The table lists Fermi velocity and maximum atomic spin moment for 15 crystals that contain selenium, calculated with r2SCAN in VASP. Geometry relaxation was done separately, with PBEsol. Mean atomic mass: from the formula, not from the calculations.

| crystal | structure | mean Fermi velocity (×10⁵ m/s) | mean atomic mass (u) | max. spin moment of an atom (μB) |
|---|---|---|---|---|
| TiTlSeO | Pmm2 | 4.03 | 87 | 0.39 |
| KTiSe2 | R3m | 2.14 | 61 | 0.86 |
| KVSeO | Pmm2 | 3.13 | 46 | 1.95 |
| Fe2TeSe | P-6m2 | 3.44 | 80 | 2.42 |
| MnHgSeS | R3m | 3.35 | 92 | 3.04 |
| Fe2SeO | R-3m | 2.38 | 52 | 3.41 |
| CrCoTeSe | P3m1 | 3.92 | 79 | 3.51 |
| CrSe | NiAs type | 3.77 | 65 | 3.65 |
| NbCrSe2 | P-6m2 | 3.65 | 76 | 3.86 |
| MnNiSe2 | R-3m | 4.06 | 68 | 4.19 |
| TbSe | rock salt | 0.75 | 119 | 5.67 |
| EuSe | rock salt | 1.67 | 115 | 6.53 |
| Gd2PSe | R-3m | 6.29 | 106 | 6.81 |
| Gd2SeS | R-3m | 4.73 | 106 | 6.82 |
| Gd2TeSe | R-3m | 3.97 | 130 | 6.84 |

Gd2TeSe has the largest maximum atomic spin moment in the table (6.84 μB), TiTlSeO the smallest (0.39 μB). The table shows a tendency toward a higher mean atomic mass in crystals with a larger maximum atomic spin moment. One exception: Fe2SeO, with maximum atomic spin moment 3.41 μB, has a mean atomic mass of 52 u, while TiTlSeO, with maximum atomic spin moment 0.39 μB, has 87 u. So Fe2SeO has the larger maximum atomic spin moment but its mean atomic mass is lower. Mean maximum atomic spin moment: 6.82 μB for the 3 crystals that contain gadolinium, 3.29 μB for the rest.